Below you'll find 15 point defects in crystals that contain lutetium with their maximum shift of a host atom and outward shift of the neighbours. These are calculated values. The method was MACE-MPA-0, run in MACE 0.3.16.

```
crystal     crystal structure                                              defect  max. shift of a host atom (Å)  mean outward shift of neighbours (Å)
LuMnCoSi2               I-4m2                 Co-on-Lu antisite, cell of 25 atoms                          0.049                                −0.011
KLuS2                    R-3m                         K vacancy, cell of 27 atoms                          0.095                                 0.019
LuAl2             cubic Laves                        Al vacancy, cell of 23 atoms                          0.042                                −0.042
Li2LuIn               Heusler                        In vacancy, cell of 31 atoms                          0.139                                −0.062
LuAlO3                     Cm          Al vacancy (4-fold site), cell of 29 atoms                          0.258                                 0.194
LuGaIn2O6                  R3                        Ga vacancy, cell of 39 atoms                          0.230                                 0.205
LuScSi2O7                  C2                        Si vacancy, cell of 32 atoms                          0.363                                 0.123
LaLuRh6B4              P6/mmm           B vacancy (site 2 of 2), cell of 35 atoms                          0.137                                 0.077
La2Lu2Y2O9               P3m1  O vacancy (next to 1 Lu and 3 Y), cell of 44 atoms                          0.215                                 0.139
Lu2CdSe4               spinel                        Lu vacancy, cell of 27 atoms                          0.098                                 0.009
LuNiBi           half-Heusler                 Lu-on-Ni antisite, cell of 24 atoms                          0.294                                 0.199
LuBi2ClO4              P4/mmm                 Bi-on-Lu antisite, cell of 32 atoms                          0.109                                 0.108
LuScTa2O8                  P2          Ta vacancy (site 1 of 2), cell of 23 atoms                          0.499                                 0.260
Lu2TaNbO8                  P2          Lu vacancy (site 1 of 2), cell of 23 atoms                          0.835                                 0.275
LuYO3                     R32           O vacancy (site 1 of 2), cell of 29 atoms                          0.154                                 0.132
```

Crystals with a larger maximum shift of a host atom mostly have a larger outward shift of the neighbours as well. It is a tendency, not a strict rule. Against this, the In vacancy in Li2LuIn has a larger maximum shift of a host atom than the K vacancy in KLuS2 (0.139 Å against 0.095 Å). Its outward shift of the neighbours, −0.062 Å, is smaller than that of the K vacancy in KLuS2, 0.019 Å. The mean maximum shift of a host atom is 0.333 Å for the 8 crystals that contain oxygen. It is 0.122 Å for all others.